Here are elastic constant C44 and elastic constant C12 for 16 crystals of space group P-6m2. Every value was calculated with SevenNet-l3i5, using SevenNet.

| crystal | C44 (GPa) | C12 (GPa) |
|---|---|---|
| Zr2Ta3NbN6 | 146.85 | 192.2 |
| Ta2V3C5 | 94.64 | 201.0 |
| TaV2C3 | 77.46 | 291.8 |
| Co5CuRu | 67.58 | 181.2 |
| CrNi3 | 57.41 | 236.7 |
| Co6NiPt | 55.55 | 167.4 |
| Al2Co3Ni3 | 55.08 | 176.3 |
| TiTaCo6 | 53.40 | 193.7 |
| Mo2GeC | 50.76 | 143.1 |
| Ni2AuSn | 48.53 | 151.1 |
| Sc2CuSiN4 | 47.18 | 142.4 |
| GaFe6Sn | 40.76 | 112.7 |
| Na2LiAsO4 | 39.40 | 111.2 |
| Sr2Cd5Ni5 | 25.19 | 43.0 |
| Sr2Cd5Co5 | 20.58 | 35.7 |
| Al3Cu3Rh2 | 15.18 | 137.7 |

By and large, the elastic constant C12 is higher for crystals whose elastic constant C44 is higher. Compare Zr2Ta3NbN6 with CrNi3: Zr2Ta3NbN6 has the higher elastic constant C44, 146.85 GPa against 57.41 GPa, while its elastic constant C12 of 192.2 GPa is lower than the 236.7 GPa of CrNi3. Of all entries, Zr2Ta3NbN6 shows the highest elastic constant C44, 146.85 GPa, and Al3Cu3Rh2 the lowest, 15.18 GPa. Mean elastic constant C44: 93.09 GPa for the 4 crystals that contain tantalum, 43.60 GPa for all the others.